**C-axis thermal expansion coefficient at 300 K and elastic constant C12 of crystals that contain sodium: calculated values**

In the table, calculated values of the c-axis thermal expansion coefficient at 300 K and elastic constant C12 are given for 12 crystals that contain sodium. The calculations were performed with UPET 0.3.1 at the PET-OMAD-S level. The column for the mean atomic mass is given by the formula and does not depend on the calculations.

<table>
<tr><th>crystal</th><th>mean atomic mass (u)</th><th>c-axis thermal expansion coefficient at 300 K (×10⁻⁶/K)</th><th>C12 (GPa)</th></tr>
<tr><td>NaLiS (P4/nmm)</td><td>20.66</td><td>42</td><td>4.69</td></tr>
<tr><td>NaSnP (P6_3mc)</td><td>57.56</td><td>40</td><td>18.95</td></tr>
<tr><td>NaLiSe (P4/nmm)</td><td>36.30</td><td>38</td><td>8.85</td></tr>
<tr><td>NaZnP (P4/nmm)</td><td>39.78</td><td>29</td><td>21.93</td></tr>
<tr><td>NaAlSi (P4/nmm)</td><td>26.02</td><td>29</td><td>34.62</td></tr>
<tr><td>NaNbSe2 (P6_3/mmc)</td><td>68.46</td><td>25</td><td>46.29</td></tr>
<tr><td>KNaTe (P4/nmm)</td><td>63.23</td><td>24</td><td>5.54</td></tr>
<tr><td>NaInSi (P4/nmm)</td><td>55.30</td><td>23</td><td>31.79</td></tr>
<tr><td>NaZnAs (P4/nmm)</td><td>54.43</td><td>20</td><td>17.94</td></tr>
<tr><td>NaScS2 (R-3m)</td><td>33.02</td><td>16</td><td>29.25</td></tr>
<tr><td>NaHF2 (R-3m)</td><td>15.50</td><td>1</td><td>14.86</td></tr>
<tr><td>Na3As (P6_3/mmc)</td><td>35.97</td><td>-10</td><td>17.51</td></tr>
</table>

Within this table, the c-axis thermal expansion coefficient at 300 K shows no recognisable trend with the mean atomic mass. Of all entries, NaLiS has the largest c-axis thermal expansion coefficient at 300 K and Na3As the smallest, with 42 ×10⁻⁶/K and -10 ×10⁻⁶/K respectively. For NaLiSe and Na3As, the mean atomic mass is nearly identical (36.30 u and 35.97 u), but the c-axis thermal expansion coefficient at 300 K differs markedly (38 ×10⁻⁶/K and -10 ×10⁻⁶/K).